We calculated the density of states near the Fermi level and work function of 10 films that contain zirconium at the PBE level with CP2K 2026.2. The values are listed in the table below. Structural relaxation had been carried out with PBEsol before the present calculations.

```
crystal          crystal structure                     film  DOS within 0.2 eV of the Fermi level (states/eV per atom)  work function (eV)
Zr2HfN3(001)                I4/mmm                   13.6 Å                                                       0.32                2.10
Zr2Ti3N5(001)                 C2/m                    4.9 Å                                                       0.41                2.18
ZrRuSi2(010)                Pmc2_1                   14.1 Å                                                       0.63                2.93
ZrTi3N4(010)                  C2/m                    4.6 Å                                                       0.52                3.09
ZrNb(001)                   P2_1/m                    5.7 Å                                                       1.62                3.35
ZrRuP(10-10)                 P-62m                   16.7 Å                                                       0.65                3.55
ZrTiSi2(100)                P2_1/m                   15.4 Å                                                       0.51                3.63
ZrTi2Si6(100)                    –   7 Å, Zr at the surface                                                       0.64                3.64
Sc5ZrAl3(10-10)                  –  13 Å, Zr at the surface                                                       1.28                4.01
Zr3Hf(0001)               P6_3/mmc                   10.2 Å                                                       1.44                4.48
```

On the whole, the density of states near the Fermi level tends to be higher where the work function is larger. ZrTi2Si6(100) and ZrNb(001) depart from this trend: ZrTi2Si6(100) has the larger work function (3.64 eV against 3.35 eV), yet its density of states near the Fermi level is lower (0.64 states/eV per atom against 1.62 states/eV per atom). Taking the 3 entries that contain nitrogen separately, we obtain a mean density of states near the Fermi level of 0.42 states/eV per atom, against 0.97 states/eV per atom for the rest of the table. Across the table, the density of states near the Fermi level is highest for ZrNb(001) (1.62 states/eV per atom) and lowest for Zr2HfN3(001) (0.32 states/eV per atom).